### Survey of mean nearest-neighbour distance and density across crystals of space group P-4m2 that contain tin

The mean nearest-neighbour distance and density tabulated here were calculated for 10 crystals of space group P-4m2 that contain tin. The calculations used PBE and were run in VASP 6.6.1. Of the quantities tabulated, only the mean atomic mass is obtained from the formula rather than calculated. It is usual for PBE to overestimate volumes slightly, so the densities given here are likely to be a little low.

| crystal | mean nearest-neighbour distance (Å) | density (g/cm³) | mean atomic mass (u) |
|---|---|---|---|
| SnPb3 | 3.00 | 7.296 | 185.08 |
| ZnSnSb2 | 2.72 | 5.429 | 106.90 |
| ZrSnSe4 | 2.69 | 5.633 | 87.64 |
| SiGeSn2 | 2.65 | 4.852 | 84.53 |
| ZnSnAs2 | 2.53 | 5.273 | 83.48 |
| ZnSnP2 | 2.43 | 4.402 | 61.51 |
| V2Co2SiSn | 2.41 | 6.873 | 61.09 |
| ZnSnN2 | 2.08 | 6.329 | 53.03 |
| Hf4Si2GeSnO16 | 1.81 | 7.136 | 50.73 |
| Si7Sn | 2.41 | 2.962 | 39.41 |

The mean nearest-neighbour distance ranges from 1.81 Å for Hf4Si2GeSnO16 up to 3.00 Å for SnPb3. As a rule, though not without exceptions, the crystals with a larger mean nearest-neighbour distance are also those with a higher mean atomic mass. One departure from the trend involves Si7Sn and ZnSnN2. The mean nearest-neighbour distance is 2.41 Å for Si7Sn and 2.08 Å for ZnSnN2, whereas the mean atomic mass is 39.41 u and 53.03 u respectively, so the mean atomic mass of Si7Sn is lower despite its larger mean nearest-neighbour distance.